The table lists the Young's modulus, density and volume per atom of 9 crystals that contain aluminium. All values were calculated with PET-MAD-S 1.6+D3(BJ) in UPET.

```
crystal	structure	Young's modulus (GPa)	density (g/cm³)	volume per atom (Å³)
Al3GaInAs5	Pm	92.4	4.51	23.56
Al7InAs2P6	C2	108.1	3.10	21.38
Al2GaIn9Te3Se9	P31m	40.5	5.30	29.39
AlGaTe2	P3m1	39.9	4.77	30.63
Sc4AlGaN6	Pmmm	375.5	4.79	10.43
AlCuSeS	Cc	82.1	4.28	19.55
AlGa3TlAs5	R3m	87.4	5.66	23.93
AlIn3SbAsP2	Pmm2	76.5	4.93	26.53
Al3As2P	Cm	107.3	3.33	21.78
```

A trend links the two properties. When the volume per atom is larger, the Young's modulus is usually lower. Compare Al3GaInAs5 with AlCuSeS. The volume per atom of Al3GaInAs5 is larger, at 23.56 Å³ against 19.55 Å³. But its Young's modulus is higher, at 92.4 GPa against 82.1 GPa. The highest Young's modulus in the table belongs to Sc4AlGaN6 (375.5 GPa). The lowest Young's modulus belongs to AlGaTe2 (39.9 GPa).